## Table of density of states near the Fermi level and defect formation energy for point defects in crystals that contain germanium

I have now computed density of states near the Fermi level and defect formation energy for 10 point defects in crystals that contain germanium with r2SCAN, running VASP 6.6.1, and the results are collected in the following table.

| crystal | crystal structure | defect | DOS within 0.4 eV of the Fermi level (states/eV per atom) | defect formation energy (eV) |
|---|---|---|---|---|
| Si4GeSn2C5 | Pm | Li interstitial, cell of 25 atoms | 0.1 | -0.21 |
| Si3Ge2C | Imm2 | C interstitial, cell of 31 atoms | 0.1 | 1.70 |
| SiGe2Pb | Pmn2_1 | Ge vacancy (next to 1 Pb and 3 Si), cell of 31 atoms | 0.3 | 1.72 |
| Pd5GeSn | P4/mmm | Pd-on-Sn antisite, cell of 28 atoms | 0.4 | 1.94 |
| Si5Ge3Sn6 | Cm | Si vacancy (next to 1 Ge and 3 Si), cell of 27 atoms | 0.2 | 2.07 |
| Ge3C | P-6m2 | C vacancy, cell of 31 atoms | 0.2 | 2.40 |
| RhGe | Pnma | Ge vacancy, cell of 31 atoms | 0.5 | 2.99 |
| Si3Ge | R-3m | Ge vacancy, cell of 31 atoms | 0.5 | 3.54 |
| Ti6SiGe2 | P-62m | Ge vacancy, cell of 53 atoms | 0.7 | 3.83 |
| Ta3Ge | Pm-3n | Ge vacancy, cell of 31 atoms | 0.9 | 3.85 |

I find the highest defect formation energy for the Ge vacancy in Ta3Ge, at 3.85 eV, and the lowest defect formation energy for the Li interstitial in Si4GeSn2C5, at -0.21 eV. Broadly, a crystal with a higher defect formation energy also has a higher density of states near the Fermi level in these results. The trend fails for the C vacancy in Ge3C and the Pd-on-Sn antisite in Pd5GeSn. The C vacancy in Ge3C leads in defect formation energy, 2.40 eV to 1.94 eV, and yet its density of states near the Fermi level of 0.2 states/eV per atom is lower than the 0.4 states/eV per atom of the Pd-on-Sn antisite in Pd5GeSn. Among the crystals that contain tin, 3 in all, the defect formation energy averages 1.27 eV, against 2.86 eV for the others.

For the defects, which are neutral, I give energies for atoms exchanged with the pure elements.